Tabulated are calculated band gaps (mBJ, VASP) for 7 crystals of space group Pnnm. All crystal structures had been relaxed with PBEsol prior to these calculations. The column of mean atomic mass follows directly from each formula.

| crystal | mean atomic mass (u) | band gap (eV) |
|---|---|---|
| InSe | 96.90 | 0.88 |
| InS | 73.44 | 1.62 |
| FeSe2 | 71.26 | 1.13 |
| LiAuS2 | 67.01 | 1.31 |
| LiAgS2 | 44.73 | 0.62 |
| LiCuS2 | 33.65 | 0.78 |
| AlH3 | 7.50 | 5.16 |

Mean atomic mass and band gap show no clear relation in this table. With only one element changing down its group, the band gap goes up and down: LiCuS2 0.78 eV, LiAgS2 0.62 eV, LiAuS2 1.31 eV.